The values in this table are calculated band gap and formation energy for 13 crystals of space group R-3m that contain fluorine, obtained with PBE as implemented in Quantum ESPRESSO. No calculation is needed for the mean atomic mass, which follows from the formula.

| crystal | band gap (eV) | formation energy (eV/atom) | mean atomic mass (u) |
|---|---|---|---|
| SrCaF4 | 6.8 | -3.9238 | 34 |
| BaCaF4 | 6.4 | -3.8561 | 42 |
| KYF4 | 7.1 | -3.7087 | 34 |
| NaYF4 | 6.7 | -3.6565 | 31 |
| LiYF4 | 6.8 | -3.6112 | 29 |
| CaPbF4 | 4.7 | -3.1395 | 54 |
| Cs2ZrZn3F12 | 3.8 | -2.8442 | 43 |
| ScAuF4 | 0.5 | -2.5665 | 53 |
| K4MnPtF12 | 2.2 | -2.4330 | 35 |
| LiSbF4 | 3.5 | -2.3516 | 34 |
| BaPbCl2F2 | 3.6 | -2.3114 | 76 |
| CsCuF2 | 0.5 | -1.5645 | 59 |
| Mn2NF | 0.0 | -0.7207 | 36 |

A larger band gap is, as a rule, accompanied by a lower formation energy. BaPbCl2F2 and ScAuF4 go against this tendency. The band gap of BaPbCl2F2 is larger (3.6 eV against 0.5 eV), yet its formation energy is higher: -2.3114 eV/atom against -2.5665 eV/atom. Another case runs against the trend: LiYF4 has a larger band gap than BaCaF4 (6.8 eV and 6.4 eV), but the formation energy of LiYF4 is higher, with -3.6112 eV/atom against -3.8561 eV/atom.